**Lattice parameter a, formation energy and density of crystals of space group Im-3m that contain rhodium**

For 6 crystals of space group Im-3m that contain rhodium, lattice parameter a, formation energy and density were calculated with PET-MAD-S 1.6, using UPET. The table gives the results.

```
crystal,a (Å),formation energy (eV/atom),density (g/cm³)
ZrV3Rh12,7.63,-0.493,11.08
V3Rh12Sb,7.62,-0.373,11.32
NbV3Rh12,7.59,-0.451,11.22
TiV3Rh12,7.57,-0.489,11.00
Al4Rh3Ru,5.96,-1.093,8.10
Al4RhRu3,5.96,-0.856,8.05
```

Mostly, the density is higher in crystals whose lattice parameter a is larger. ZrV3Rh12 and V3Rh12Sb go against this. ZrV3Rh12 has the larger lattice parameter a (7.63 Å against 7.62 Å), yet its density is lower: 11.08 g/cm³ against 11.32 g/cm³.